With rev-vdW-DF2 in VASP, the density and formation energy were calculated for 10 crystals of space group Cm that contain sulfur. The results are listed in the table. Unlike the other columns, the mean atomic mass is taken from the formula. No calculation is needed for it.

| crystal | density (g/cm³) | formation energy (eV/atom) | mean atomic mass (u) |
|---|---|---|---|
| Bi2Te2S | 7.39 | -0.216 | 141.0 |
| BiSb3Te3S3 | 6.02 | -0.283 | 105.3 |
| Bi2Sb2TeSe3S2 | 6.44 | -0.299 | 109.0 |
| GeSnSb4Te2S6 | 5.14 | -0.313 | 80.4 |
| Nb2W2Te7S | 8.13 | -0.326 | 123.2 |
| HfPtSe2S2 | 7.58 | -0.916 | 99.3 |
| Nb4TeSe4S3 | 5.78 | -0.939 | 75.9 |
| Zr4Se5S3 | 4.91 | -1.336 | 71.3 |
| Zr2TeSeS2 | 4.98 | -1.406 | 75.5 |
| ZrHf2Se5S | 6.58 | -1.414 | 97.2 |

- Of all entries, the density of Nb2W2Te7S is highest (8.13 g/cm³). That of Zr4Se5S3 is lowest (4.91 g/cm³).
- The density and the mean atomic mass tend to rise together. A higher density is mostly found with a higher mean atomic mass.
- One exception is HfPtSe2S2 compared with Bi2Sb2TeSe3S2: HfPtSe2S2 has the higher density of the two (7.58 g/cm³ against 6.44 g/cm³), yet its mean atomic mass is lower (99.3 u against 109.0 u).
- The lower density of Bi2Sb2TeSe3S2 is explained by volume per atom alone. Each atom of Bi2Sb2TeSe3S2 takes up 28.123 Å³, while each atom of HfPtSe2S2 takes up 21.759 Å³. This outweighs the higher atomic mass of Bi2Sb2TeSe3S2, since density is mean atomic mass over volume per atom.